# Calculated mean nearest-neighbour distance, formation energy and band gap of crystals that contain oxygen

The following table gives 8 crystals that contain oxygen together with their mean nearest-neighbour distance, formation energy and band gap, as obtained from PBE calculations run in the unnamed plane-wave code.

<table>
<tr><th>crystal</th><th>structure</th><th>mean nearest-neighbour distance (Å)</th><th>formation energy (eV/atom)</th><th>band gap (eV)</th></tr>
<tr><td>Sr4TaAlO8</td><td>C2/m</td><td>2.1214</td><td>-2.96</td><td>3.051</td></tr>
<tr><td>TiSiO4</td><td>P4_122</td><td>1.6858</td><td>-2.89</td><td>3.598</td></tr>
<tr><td>Ta2NbPO10</td><td>Pm</td><td>1.7751</td><td>-2.40</td><td>1.833</td></tr>
<tr><td>NdCuO2</td><td>I4_1/amd</td><td>2.2901</td><td>-2.04</td><td>0.000</td></tr>
<tr><td>NbOsO4</td><td>Cmmm</td><td>2.0145</td><td>-1.68</td><td>0.000</td></tr>
<tr><td>ZnSnO3</td><td>Pnma</td><td>2.0369</td><td>-1.45</td><td>1.086</td></tr>
<tr><td>LiOsSn2O6</td><td>Fm-3m</td><td>2.0850</td><td>-1.13</td><td>0.000</td></tr>
<tr><td>In3Cu5O4</td><td>P2</td><td>1.9833</td><td>-0.44</td><td>0.000</td></tr>
</table>

As a rule, though not without exceptions, the crystals whose formation energy is higher have a smaller band gap. ZnSnO3 and NdCuO2 are an example that does not fit. Although the formation energy of ZnSnO3 is higher (-1.45 eV/atom, versus -2.04 eV/atom for NdCuO2), its band gap is larger (1.086 eV, versus 0.000 eV).